Below are 9 elemental crystals. The volume per atom and density shown for them are LDA results from SIESTA.

| crystal | volume per atom (Å³) | density (g/cm³) |
|---|---|---|
| C (C2/m) | 8.3 | 2.40 |
| Ge (Cmcm) | 18.3 | 6.61 |
| Ge (P6/mmm) | 18.2 | 6.63 |
| Sb (Pm-3m) | 28.8 | 7.02 |
| In (bcc) | 24.8 | 7.70 |
| Cu (I4/mmm) | 10.9 | 9.70 |
| Cu (fcc) | 10.9 | 9.72 |
| Ag (fcc) | 16.1 | 11.12 |
| W (fcc) | 15.9 | 19.21 |

Now compare the volume per atom with the density. In this table there is no clear relation between them. Density is the mean atomic mass divided by the volume per atom. With mass in u and volume in Å³, we multiply by 1.6605 to get g/cm³. Ag and W almost match in volume per atom: 16.1 Å³ against 15.9 Å³. In density they differ clearly: 11.12 g/cm³ against 19.21 g/cm³. W has the highest density here, 19.21 g/cm³. C has the lowest, 2.40 g/cm³.